### Crystals of space group P4/mmm and their calculated basal-plane Drude plasma energy and product of resistivity and mean free path

The basal-plane Drude plasma energy and product of resistivity and mean free path of 9 crystals of space group P4/mmm were calculated with r2SCAN, using the unnamed plane-wave code, and are collected in the table. The mean atomic mass follows from the formula alone and was not calculated.

```
crystal,basal-plane Drude plasma energy (eV),resistivity × mean free path (×10⁻¹⁶ Ω m²),mean atomic mass (u)
TaAu,7.5,7.89,189.0
TaPt,6.7,8.82,188.0
TaIr,7.6,6.48,186.6
AuPd,6.4,9.22,151.7
TaRh,7.4,6.33,141.9
Al3RhIr2,4.3,21.80,94.7
Al3RhRu2,6.8,8.15,64.3
Al3Cu2Rh,6.0,11.48,51.8
Al3Ni2Rh,5.8,10.09,50.2
```

The product of resistivity and mean free path of Al3RhIr2, 21.80 ×10⁻¹⁶ Ω m², is the largest product of resistivity and mean free path in the set. At the other end lies TaRh, with 6.33 ×10⁻¹⁶ Ω m². Crystals with a larger product of resistivity and mean free path tend to have a lower basal-plane Drude plasma energy. Comparing TaAu with TaRh gives a counterexample. The product of resistivity and mean free path of TaAu (7.89 ×10⁻¹⁶ Ω m²) exceeds that of TaRh (6.33 ×10⁻¹⁶ Ω m²), while the basal-plane Drude plasma energy of TaAu (7.5 eV) is higher than that of TaRh (7.4 eV).